For this exercise we took 10 crystals that contain oxygen and calculated their volume per atom, band gap and density with PBE, using SIESTA 5.4.2. The results are in the table. Note for beginners: the mean atomic mass was obtained from the chemical formula alone, not from the calculations.

```
crystal              volume per atom (Å³)  mean atomic mass (u)  band gap (eV)  density (g/cm³)
MgZn2CuO4 (P-42m)                  12.329                    35            0.0            4.758
MgSn2O3 (Cmc2_1)                   17.878                    52            1.2            4.795
CaCoSO (Pmmm)                      16.464                    37            0.0            3.708
Ba2SnO4 (I4/mmm)                   17.254                    65            2.2            6.288
BaV2Cu3H2O10 (C2/m)                12.006                    33            0.0            4.548
ZnBe3O4 (I-42m)                     8.166                    20            4.3            3.976
LaScO3 (Pnma)                      13.552                    46            3.9            5.682
Mg5CdO6 (Cm)                       13.061                    27            2.1            3.496
Na3Cu5O4 (Cm)                      14.424                    38            0.8            4.324
Zr2HfTiO8 (P-42m)                  11.104                    45            3.3            6.689
```

As a rule, a higher mean atomic mass went along with a larger volume per atom in this table. The rule was a tendency, and it had exceptions. The trend breaks for Zr2HfTiO8 and Mg5CdO6. Although the mean atomic mass of Zr2HfTiO8 is higher (45 u, compared with 27 u for Mg5CdO6), the volume per atom of Zr2HfTiO8 is smaller (11.104 Å³, compared with 13.061 Å³). We found a further exception when we compared LaScO3 with CaCoSO. The mean atomic mass of LaScO3 was higher, at 46 u against 37 u, while its volume per atom was smaller, at 13.552 Å³ against 16.464 Å³. Of all the crystals, MgSn2O3 had the largest volume per atom (17.878 Å³), while ZnBe3O4 had the smallest (8.166 Å³).

The volumes we obtained with PBE were likely to be a little larger than measured ones, so the densities were likely a little too low. We should add that not every crystal in this list is known to be makeable. Calculations like ours do not show this, and some of the crystals exist only on paper.